# Calculated defect formation energy, outward shift of the neighbours and maximum shift of a host atom of point defects in crystals that contain oxygen

Listed are 10 point defects in crystals that contain oxygen together with their defect formation energy, outward shift of the neighbours and maximum shift of a host atom. The numbers come from calculations with PET-OMat-S+D3(BJ), run in UPET 0.3.1.

<table>
<tr><th>crystal</th><th>crystal structure</th><th>defect</th><th>defect formation energy (eV)</th><th>mean outward shift of neighbours (Å)</th><th>max. shift of a host atom (Å)</th></tr>
<tr><td>Sc3BiO6</td><td>R3</td><td>Sc vacancy (site 1 of 3), cell of 39 atoms</td><td>10.59</td><td>0.207</td><td>0.409</td></tr>
<tr><td>MgZn2CdO4</td><td>Pm</td><td>Cd vacancy, cell of 31 atoms</td><td>4.67</td><td>0.071</td><td>0.344</td></tr>
<tr><td>Li3AlGa2O6</td><td>C2/m</td><td>Li vacancy (site 2 of 2), cell of 35 atoms</td><td>4.45</td><td>0.057</td><td>0.119</td></tr>
<tr><td>GaInCu2O4</td><td>Pmma</td><td>Ga-on-Cu antisite (site 2 of 2), cell of 32 atoms</td><td>−0.02</td><td>0.036</td><td>0.111</td></tr>
<tr><td>LaIO</td><td>P4/nmm</td><td>I vacancy, cell of 23 atoms</td><td>3.42</td><td>−0.009</td><td>0.027</td></tr>
<tr><td>Li2TaNbO6</td><td>R3</td><td>Ta-on-Li antisite (site 1 of 2), cell of 40 atoms</td><td>2.52</td><td>−0.085</td><td>0.221</td></tr>
<tr><td>Al2O3</td><td>R3m</td><td>O vacancy (site 2 of 3), cell of 34 atoms</td><td>1.61</td><td>−0.112</td><td>0.705</td></tr>
<tr><td>Zn2GeSnO6</td><td>R3</td><td>Ge-on-Sn antisite, cell of 40 atoms</td><td>−0.05</td><td>−0.131</td><td>0.192</td></tr>
<tr><td>Mg3Zn3Se5O</td><td>R3</td><td>Zn vacancy (site 1 of 3), cell of 23 atoms</td><td>3.24</td><td>−0.174</td><td>0.348</td></tr>
<tr><td>Mg2ZnCdO4</td><td>Cm</td><td>Mg-on-Cd antisite, cell of 32 atoms</td><td>−3.52</td><td>−0.183</td><td>0.209</td></tr>
</table>

There is a general tendency for a larger outward shift of the neighbours to go with a higher defect formation energy. Do not expect it to hold for every pair. The trend does not hold for the Ga-on-Cu antisite in GaInCu2O4 compared with the Zn vacancy in Mg3Zn3Se5O. Although the Ga-on-Cu antisite in GaInCu2O4 has the larger outward shift of the neighbours, 0.036 Å against −0.174 Å, its defect formation energy of −0.02 eV is lower than the 3.24 eV of the Zn vacancy in Mg3Zn3Se5O. For the 4 entries that contain zinc, the outward shift of the neighbours averages −0.104 Å. For all other entries the average is 0.016 Å.

Defect energies are given for neutral defects, with atoms exchanged with the pure elements.